Values of formation energy, volume per atom and density across crystals of space group R3

What follows are 7 crystals of space group R3 with their formation energy, volume per atom and density. Every value comes from our own PBE+D3 calculations in SIESTA 5.4.2.

```
crystal    formation energy (eV/atom)  volume per atom (Å³)  density (g/cm³)
Ge3Sn3As8                        0.14                  26.3             5.29
Zn6TeSeS4                       −0.71                  21.8             4.61
ZnPO3                           −1.58                  13.7             3.49
Ge3Sn3N8                         0.13                  13.4             6.07
MgZnSn2O6                       −1.86                  11.9             5.93
MgZnGe2O6                       −1.99                  10.2             5.37
MgZnSi2O6                       −2.61                   9.1             4.40
```

Of all the entries, Ge3Sn3As8 has the largest volume per atom, at 26.3 Å³, and MgZnSi2O6 has the smallest, at 9.1 Å³. If you sort by volume per atom, you will see the formation energy climb along with it for most of the crystals, though not for every one. Take Zn6TeSeS4 (volume per atom 21.8 Å³, formation energy −0.71 eV/atom) and Ge3Sn3N8 (volume per atom 13.4 Å³, formation energy 0.13 eV/atom). The first has the larger volume per atom, but its formation energy is lower, which goes against the trend. Look at MgZnSi2O6 9.1 Å³, MgZnGe2O6 10.2 Å³, MgZnSn2O6 11.9 Å³. One element is swapped for the next one down its group each time, and the volume per atom increases at every step. Averaged over the 4 crystals that contain oxygen, the volume per atom is 11.2 Å³, compared with 20.5 Å³ for the remaining ones.